The table lists mean nearest-neighbour distance and ionisation energy for 7 single layers that contain sulfur. All values are calculated with PBEsol in VASP.

| crystal | mean nearest-neighbour distance (Å) | ionisation energy (eV) |
|---|---|---|
| InSiS3 | 2.244 | 6.3 |
| PdPtS4 | 2.370 | 6.3 |
| ZrHf4TiS12 | 2.488 | 6.2 |
| Zr3TiS8 | 2.478 | 6.2 |
| SiSnSe2S2 | 2.428 | 6.1 |
| Hf2TiSe3S3 | 2.494 | 5.5 |
| Hf2TeSeS2 | 2.597 | 5.4 |

Mean nearest-neighbour distance is largest for Hf2TeSeS2 (2.597 Å) and smallest for InSiS3 (2.244 Å). Crystals with a larger mean nearest-neighbour distance mostly have a lower ionisation energy. For ZrHf4TiS12 the mean nearest-neighbour distance is larger than for SiSnSe2S2 (2.488 Å, 2.428 Å), but the ionisation energy is higher (6.2 eV, 6.1 eV).